Using PBEsol+SOC in FLEUR MaX-R8.1, we calculated the densities of states near the Fermi level of 10 crystals of the WC type, and the results are collected in the table below. The structures used here come from an earlier relaxation with PBE, a different method from the one used for the values. The mean atomic mass is given by the formula of each crystal, not by the calculations.

| crystal | mean atomic mass (u) | DOS within 0.2 eV of the Fermi level (states/eV per atom) |
|---|---|---|
| CdPd | 109.41 | 0.42 |
| WC | 97.93 | 0.16 |
| CdAg | 110.14 | 0.32 |
| InCd | 113.61 | 0.46 |
| WSi | 105.96 | 0.33 |
| WN | 98.92 | 0.54 |
| MgIn | 69.56 | 0.44 |
| InHg | 157.70 | 0.43 |
| InN | 64.41 | 0.20 |
| CdAu | 154.69 | 0.33 |

WN has the highest density of states near the Fermi level in the table, 0.54 states/eV per atom, and WC the lowest density of states near the Fermi level, 0.16 states/eV per atom. Knowing the density of states near the Fermi level of a crystal in this table tells one little about its mean atomic mass.